## The Poisson's ratio, shear modulus and elastic constant C12 of crystals that contain germanium

Using PBE as implemented in CP2K, the Poisson's ratio, shear modulus and elastic constant C12 were computed for 9 crystals that contain germanium. The table summarizes these values.

```
crystal             Poisson's ratio  shear modulus (GPa)  C12 (GPa)
SiGeS4 (I-4)                 0.2053                16.80      -1.34
PtGe (CsCl type)             0.4636                10.47     130.86
SiGe4Sn (P3m1)               0.2215                38.53      32.17
GeSnO4 (F-43m)               0.3944                18.18      74.13
Cu3Ge (Cu3Au type)           0.3553                37.79      98.70
CdGeAs2 (I-42d)              0.2829                26.88      40.35
Ge7C (P-43m)                 0.2236                48.15      46.65
Si3Ge5 (P-43m)               0.1936                53.65      42.31
ZnGeN2 (R-3m)                0.3187                75.54     105.42
```

In this set, PtGe stands at the top in elastic constant C12, with 130.86 GPa, and SiGeS4 at the bottom, with -1.34 GPa. The Poisson's ratio and the elastic constant C12 tend to rise together: most crystals with a higher Poisson's ratio also have a higher elastic constant C12. Not every pair follows this rule. With 0.2215 against 0.1936, SiGe4Sn has a higher Poisson's ratio than Si3Ge5, but its elastic constant C12 is lower: 32.17 GPa compared with 42.31 GPa. If the table is divided into the 3 crystals that contain silicon and the others, the mean elastic constant C12 of the two groups is 24.38 GPa and 82.69 GPa respectively.